**Films with (001) faces and their calculated mean nearest-neighbour distance, work function, net spin moment per atom and density of states near the Fermi level**

Calculated values of the mean nearest-neighbour distance, work function, net spin moment per atom and density of states near the Fermi level for 8 films with (001) faces are summarized below. The calculations used PBEsol as implemented in SIESTA.

```
crystal	crystal structure	film	mean nearest-neighbour distance (Å)	work function (eV)	net moment per atom (μB)	DOS within 0.2 eV of the Fermi level (states/eV per atom)
Fe2NiO3(001)	–	13 Å, Fe at the surface	2.058	3.8	1.66	0.675
CoCu2(001)	I4/mmm	11.0 Å	2.454	4.7	0.53	0.896
Sr2CrO4(001)	I4/mmm	6.4 Å	2.109	2.2	0.28	0.422
CrFeNiO3(001)	–	13 Å, Cr at the surface	2.078	2.8	1.54	0.825
Cr3SbP2(001)	–	9 Å, Sb at the surface	2.353	4.6	0.54	0.740
FeCoNiO3(001)	–	13 Å, Co at the surface	2.062	3.9	1.48	1.262
SrNiO2(001)	Cmcm	3.7 Å	1.972	3.1	0.25	0.836
Ni(001)	fcc	12.1 Å	2.421	4.8	0.66	1.661
```

The net spin moment per atom ranges from 0.25 μB for SrNiO2(001) to 1.66 μB for Fe2NiO3(001). The mean nearest-neighbour distance does not follow the net spin moment per atom in any evident way here. Averaged over the 3 crystals that contain iron, the net spin moment per atom is 1.56 μB. For the remaining crystals, the average is 0.45 μB.